Using SIESTA 5.4.2 at the LDA level, we computed the minimum direct gaps of 10 crystals that contain sulfur. The table collects these results. The crystal structures had been relaxed with PBE before these calculations. No calculation is behind the mean atomic mass. The formula of each crystal determines it.

| crystal | structure | minimum direct gap (eV) | mean atomic mass (u) |
|---|---|---|---|
| ZnPbSeS | R3m | 1.47 | 95.90 |
| LiNbS3 | R3c | 0.92 | 39.21 |
| Cd5SeS4 | R3m | 0.53 | 76.93 |
| CuBS2 | I-42d | 1.75 | 34.62 |
| In2HgS4 | P-42m | 0.97 | 79.78 |
| BaFe2S4 | I4/m | 0.56 | 53.89 |
| ZrHfPb2S6 | Pmm2 | 1.08 | 87.65 |
| CuBS2 | R3m | 0.27 | 34.62 |
| Al2HgS4 | P-42m | 1.64 | 54.68 |
| Mg2Cd3Te4S | Cm | 0.99 | 92.83 |

For these crystals, the minimum direct gap and the mean atomic mass appear to vary independently of each other. The minimum direct gap ranges from 0.27 eV for CuBS2 (R3m) to 1.75 eV for CuBS2 (I-42d).